This table contains 8 point defects in crystals that contain vanadium. Their outward shift of the neighbours, defect formation energy and maximum shift of a host atom were computed in MACE with MACE-MPA-0.

| crystal | crystal structure | defect | mean outward shift of neighbours (Å) | defect formation energy (eV) | max. shift of a host atom (Å) |
|---|---|---|---|---|---|
| Nb2V2CN3 | Cm | N vacancy (next to 2 Nb and 4 V), cell of 31 atoms | 0.1 | 1.1 | 0.15 |
| VMnC2 | P-6m2 | V vacancy, cell of 35 atoms | 0.1 | 3.8 | 0.10 |
| Nb4VSe8 | P6_3/mmc | Se vacancy (3-fold site), cell of 25 atoms | 0.0 | 2.9 | 0.06 |
| V3Si | Pm-3n | Si-on-V antisite, cell of 32 atoms | 0.0 | -0.3 | 0.07 |
| TiVC2 | P4/mmm | Ti vacancy, cell of 31 atoms | 0.0 | 6.9 | 0.04 |
| V5Ga2C3 | R-3m | V vacancy (site 3 of 3), cell of 39 atoms | 0.0 | 3.4 | 0.06 |
| V2AlC | P6_3/mmc | V vacancy, cell of 31 atoms | 0.0 | 3.8 | 0.06 |
| VReB4 | P-6m2 | Re vacancy, cell of 23 atoms | 0.0 | 3.9 | 0.03 |

Where the maximum shift of a host atom is larger, the outward shift of the neighbours is mostly larger too. Of all entries, the N vacancy in Nb2V2CN3 has the largest maximum shift of a host atom, at 0.15 Å, while the Re vacancy in VReB4 has the smallest, at 0.03 Å.